The effective hole mass, minimum direct gap and effective electron mass of crystals that contain zinc

We calculated the effective hole mass, minimum direct gap and effective electron mass of 7 crystals that contain zinc with SCAN in GPAW, and the results are listed below. The structures used here come from an earlier relaxation with PBEsol.

```
crystal    structure  hole mass (mₑ)  minimum direct gap (eV)  electron mass (mₑ)
Zn3BeS4         P3m1           0.526                      3.2               0.236
MgZnSe2         P3m1           0.399                      2.2               0.158
ZnSiN2          P3m1           0.719                      1.1               0.256
ZnSiN2           R3m           0.662                      1.1               0.248
Zn4TeSeS2       P3m1           0.298                      0.7               0.161
ZnCdHgTe3       P3m1           0.081                      0.3               0.035
ZnCdHgSe3       P3m1           0.110                      0.3               0.043
```

If you sort the crystals by effective hole mass, the minimum direct gap generally climbs along with it, if not at every single step. Not all crystals follow this pattern. The effective hole mass is larger for ZnSiN2 (P3m1) (0.719 mₑ) than for Zn3BeS4 (0.526 mₑ), whereas the minimum direct gap of ZnSiN2 (P3m1) (1.1 eV) is smaller than that of Zn3BeS4 (3.2 eV). These results do not show whether each crystal can be made. Some of them exist only on paper so far.